This table holds calculated values of the maximum atomic spin moment and work function for 12 films that contain sulfur. All calculations used PBE and were run in GPAW 26.7.0.

| crystal | crystal structure | film | max. spin moment of an atom (μB) | work function (eV) |
|---|---|---|---|---|
| KMnS2(001) | C2/c | 12.2 Å | 2.90 | 4.56 |
| Ti3SeS2(10-10) | – | 8 Å, Se at the surface | 0.49 | 4.03 |
| MnCoS2(11-20) | R-3m | 5.3 Å | 3.73 | 4.32 |
| GaMo4S8(001) | F-43m | 14.7 Å | 0.18 | 5.06 |
| V2SO3(100) | – | 9 Å, S at the surface | 1.39 | 5.91 |
| V4GaS8(001) | F-43m | 9.8 Å | 1.34 | 5.14 |
| Cr3S4(001) | C2/m | 5.4 Å | 2.35 | 5.34 |
| MnS2(001) | Pa-3 | 5.5 Å | 2.89 | 4.64 |
| LiMnS2(11-20) | R-3m | 5.3 Å | 3.84 | 4.61 |
| Ti5Se2S3(11-20) | – | 8 Å, Se at the surface | 0.78 | 3.77 |
| TiCrS2(10-10) | P-3m1 | 5.9 Å | 3.16 | 4.47 |
| CrS2(110) | I-42d | 9.0 Å | 2.79 | 5.51 |

V2SO3(100) has the largest work function in the table, 5.91 eV, and Ti5Se2S3(11-20) the smallest, 3.77 eV. No clear tendency links the maximum atomic spin moment to the work function in this table. The mean work function is 4.09 eV among the 3 crystals that contain titanium and 5.01 eV among all others.